**Density and volume per atom in crystals of space group P-6m2**

Calculations with r2SCAN in GPAW 26.7.0 give the density and volume per atom shown here. The set holds 13 crystals of space group P-6m2. Mean atomic mass needs no calculation. The formula alone gives it.

```
crystal     mean atomic mass (u)  density (g/cm³)  volume per atom (Å³)
SiGe3                      61.49            4.615                22.128
BaSrTi2Te6                108.63            5.644                31.963
TaWC2                      97.20           14.794                10.910
Rh6WMo                    112.16           13.117                14.198
WMoN2                      76.95           12.603                10.139
Si5C                       25.41            2.517                16.765
Co2Ni2SiGe                 55.99            8.471                10.976
Li6TeC                     22.66            2.414                15.586
NbMo3N4                    54.60            8.898                10.189
ZrHf5N6                    88.98           12.621                11.707
HfRu5N6                    63.99            7.891                13.466
Ta4VN5                     84.48           13.490                10.398
Ta2NbC3                    81.81           10.404                13.056
```

Compare the two ends. BaSrTi2Te6 shows the largest volume per atom, 31.963 Å³. WMoN2 shows the smallest volume per atom, 10.139 Å³. Crystals with a larger volume per atom mostly have a lower density. The trend is not strict.

Take Rh6WMo and Co2Ni2SiGe. Rh6WMo has the larger volume per atom, 14.198 Å³ against 10.976 Å³. But its density is higher, 13.117 g/cm³ against 8.471 g/cm³. Of the two, Rh6WMo has the larger volume per atom. Still, it is the denser one. Its atoms are heavier on average: 112.16 u against 55.99 u for Co2Ni2SiGe. Density is mean atomic mass over volume per atom, so this explains it.